Notes on crystals that contain indium: band gaps

The following 8 crystals that contain indium were calculated with LDA (VWN). The program was FLEUR. The table shows their band gaps. Each structure had first been relaxed with a different method, PBE. The mean atomic mass is not a result of the calculations. It follows directly from the formula.

| crystal | structure | mean atomic mass (u) | band gap (eV) |
|---|---|---|---|
| Sc4AlInN6 | Cmmm | 33.8 | 0.365 |
| ScInO3 | R3c | 41.6 | 2.588 |
| ScAlIn2N4 | P-42m | 44.7 | 1.356 |
| In2O3 | Pbcn | 55.5 | 0.645 |
| Sr2InSbN4 | C2/m | 58.5 | 0.388 |
| Ga3InSb4 | Pmm2 | 101.4 | 0.000 |
| YInAu2 | Heusler | 149.4 | 0.000 |
| In2Pt10CS | Pmmm | 158.9 | 0.000 |

Consider the 3 crystals that contain scandium. Their mean band gap is 1.436 eV. The remaining crystals average 0.207 eV. Crystals with a higher mean atomic mass tend to have a smaller band gap. The rule is not strict. Not every pair follows this. ScAlIn2N4 has a mean atomic mass of 44.7 u, and Sc4AlInN6 one of 33.8 u. The band gap of ScAlIn2N4 is larger, however, at 1.356 eV compared with 0.365 eV.

It is usual for LDA (VWN) to give band gaps smaller than the measured ones. Such calculations do not settle whether these crystals can all be made. Some have only been described on paper.